This table lists the net spin moments per atom of 10 crystals that contain barium. The values were calculated with r2SCAN in VASP 6.6.1. The atomic positions and cells were relaxed with PBE+U beforehand. Unlike the other values, the mean atomic mass is not a result of the calculations. It is taken from the formula.

\begin{tabular}{lrr}
\hline
crystal & net moment per atom (μB) & mean atomic mass (u) \\
\hline
BaCr2F10 (Fmm2) & 0.308 & 33 \\
Ba2SrV6O18 (C222) & 0.000 & 35 \\
BaMnCuF6 (P-31c) & 0.444 & 41 \\
BaFeF5 (P2\_12\_12\_1) & 0.000 & 41 \\
Ba2CaV2O8 (R-3m) & 0.000 & 42 \\
BaMnF4 (Cmc2\_1) & 0.000 & 45 \\
Ba3MnMo2O9 (P6\_3/mmc) & 0.333 & 54 \\
Ba3CrRh2O9 (P6\_3/mmc) & 0.205 & 54 \\
Ba3LuV2O9 (P6\_3/mmc) & 0.067 & 56 \\
BaLuMn2O5 (P4/nmm) & 0.000 & 56 \\
\hline
\end{tabular}

The 3 crystals that contain vanadium have a mean net spin moment per atom of 0.022 μB. The other crystals have a mean net spin moment per atom of 0.184 μB. I could not find a clear trend between the mean atomic mass and the net spin moment per atom in this table.